The table below lists the minimum optical phonon frequency and lattice parameter a of 11 crystals of space group P2 that contain silicon, calculated with MACE-MPA-0 in MACE.

| crystal | min. optical phonon at Γ (cm⁻¹) | a (Å) |
|---|---|---|
| ZrWSi4 | 92.61 | 4.7934 |
| ZrSiGeO6 | -85.41 | 5.3331 |
| ZrMoSi4 | 122.76 | 4.8083 |
| HfTi3Si6Ge2 | 92.43 | 4.8931 |
| SiGeSnO6 | -97.50 | 5.3988 |
| HfSiGeO6 | -73.71 | 5.3478 |
| NbSiO4 | -48.57 | 5.4595 |
| TiSiGeO6 | -75.35 | 5.3208 |
| ZrTaSi4 | 110.34 | 4.8534 |
| Zr2TiVSi8 | 112.10 | 4.8502 |
| SiSn3O8 | 135.94 | 4.6481 |

The highest minimum optical phonon frequency in the table is that of SiSn3O8, at 135.94 cm⁻¹, whereas SiGeSnO6, at -97.50 cm⁻¹, has the lowest. The data indicate an inverse tendency: where the minimum optical phonon frequency is higher, the lattice parameter a is mostly smaller. One departure from the trend involves NbSiO4 and ZrSiGeO6: NbSiO4 has the higher minimum optical phonon frequency of the two (-48.57 cm⁻¹ versus -85.41 cm⁻¹) but the larger lattice parameter a (5.4595 Å versus 5.3331 Å). The trend is also broken by Zr2TiVSi8 relative to ZrWSi4: despite a higher minimum optical phonon frequency (112.10 cm⁻¹ versus 92.61 cm⁻¹), Zr2TiVSi8 shows a lattice parameter a of 4.8502 Å, which is larger than the 4.7934 Å of ZrWSi4. For the 6 crystals that contain oxygen, the mean minimum optical phonon frequency amounts to -40.77 cm⁻¹. The remaining crystals average 106.05 cm⁻¹. The series TiSiGeO6 -75.35 cm⁻¹, ZrSiGeO6 -85.41 cm⁻¹, HfSiGeO6 -73.71 cm⁻¹ shows no monotonic trend in the minimum optical phonon frequency down the group. The table reports imaginary phonon frequencies as negative numbers. Where such a value occurs, the corresponding structure is not stable in this form.